Using UPET 0.3.1 and the PET-OMat-S method, we computed the formation energy, density and mean nearest-neighbour distance for 10 crystals that contain yttrium, and the table gathers them in one place. The mean atomic mass in the table is not a result of the calculations. It follows directly from the chemical formula.

```json
[
  {"crystal": "YSc3InN5", "structure": "Cm", "mean atomic mass (u)": 41, "formation energy (eV/atom)": -1.4486, "density (g/cm³)": 5.4, "mean nearest-neighbour distance (Å)": 2.26},
  {"crystal": "YScGa6N8", "structure": "C2/m", "mean atomic mass (u)": 42, "formation energy (eV/atom)": -0.4250, "density (g/cm³)": 6.4, "mean nearest-neighbour distance (Å)": 2.08},
  {"crystal": "Y2Sc3InN6", "structure": "C2/m", "mean atomic mass (u)": 43, "formation energy (eV/atom)": -1.4964, "density (g/cm³)": 5.5, "mean nearest-neighbour distance (Å)": 2.30},
  {"crystal": "NaY2ScS4", "structure": "C2/m", "mean atomic mass (u)": 47, "formation energy (eV/atom)": -1.8851, "density (g/cm³)": 3.8, "mean nearest-neighbour distance (Å)": 2.70},
  {"crystal": "TbYAl4", "structure": "P6/mmm", "mean atomic mass (u)": 59, "formation energy (eV/atom)": -0.4981, "density (g/cm³)": 4.7, "mean nearest-neighbour distance (Å)": 2.82},
  {"crystal": "YNi5", "structure": "P6/mmm", "mean atomic mass (u)": 64, "formation energy (eV/atom)": -0.3258, "density (g/cm³)": 7.8, "mean nearest-neighbour distance (Å)": 2.49},
  {"crystal": "YRe2GeC", "structure": "Cmcm", "mean atomic mass (u)": 109, "formation energy (eV/atom)": -0.3016, "density (g/cm³)": 11.1, "mean nearest-neighbour distance (Å)": 2.22},
  {"crystal": "Y2ZnHg", "structure": "Heusler", "mean atomic mass (u)": 111, "formation energy (eV/atom)": -0.4306, "density (g/cm³)": 7.5, "mean nearest-neighbour distance (Å)": 3.17},
  {"crystal": "SmY", "structure": "P4/mmm", "mean atomic mass (u)": 120, "formation energy (eV/atom)": 0.0116, "density (g/cm³)": 6.0, "mean nearest-neighbour distance (Å)": 3.60},
  {"crystal": "YCoPb5", "structure": "P4/mmm", "mean atomic mass (u)": 169, "formation energy (eV/atom)": -0.0014, "density (g/cm³)": 10.5, "mean nearest-neighbour distance (Å)": 3.02}
]
```

No crystal here exceeds SmY in mean nearest-neighbour distance, which reaches 3.60 Å, and none falls below YScGa6N8, at 2.08 Å. Crystals with a higher mean atomic mass tend to have a larger mean nearest-neighbour distance as well. One exception is YRe2GeC. Its mean atomic mass of 109 u is higher than the 47 u of NaY2ScS4, but its mean nearest-neighbour distance, at 2.22 Å, is smaller than that of NaY2ScS4, at 2.70 Å. Compare YRe2GeC and Y2ZnHg. Their mean atomic mass hardly differs, at 109 u and 111 u, while their mean nearest-neighbour distance is clearly apart, at 2.22 Å and 3.17 Å.